## Nickel-doped crystals: maximum atomic spin moment and distance to the site's neighbours

Listed below are 13 nickel-doped crystals together with their maximum atomic spin moment and distance to the site's neighbours. The values come from HSE06 calculations performed in the unnamed code.

```
crystal  crystal structure                      defect  max. spin moment of an atom (μB)  mean distance to neighbours (Å)
LiTaO3                 R3c  Ni-doped, cell of 40 atoms                             0.501                            1.893
MgAl2O4               Cmcm  Ni-doped, cell of 70 atoms                             0.893                            1.951
CuPN2                I-42d  Ni-doped, cell of 64 atoms                             0.930                            2.098
Rh3Se8                 R-3  Ni-doped, cell of 33 atoms                             1.419                            2.531
TaAlCo2            Heusler  Ni-doped, cell of 32 atoms                             1.480                            2.594
TiN              rock salt  Ni-doped, cell of 32 atoms                             1.629                            2.118
BN                wurtzite  Ni-doped, cell of 72 atoms                             1.720                            1.785
AlN            zinc blende  Ni-doped, cell of 54 atoms                             1.880                            1.931
GaN            zinc blende  Ni-doped, cell of 32 atoms                             1.892                            1.937
Ga2O3                 C2/m  Ni-doped, cell of 30 atoms                             2.068                            1.840
GeO2              P4_12_12  Ni-doped, cell of 24 atoms                             2.203                            1.773
FePt3               P4/mmm  Ni-doped, cell of 32 atoms                             3.925                            2.751
MnPt3           Cu3Au type  Ni-doped, cell of 32 atoms                             4.346                            2.735
```

Of all entries, Ni-doped MnPt3 shows the largest maximum atomic spin moment (4.346 μB). At the other end stands Ni-doped LiTaO3, with 0.501 μB. The distance to the site's neighbours and the maximum atomic spin moment appear to be unrelated for the crystals considered here.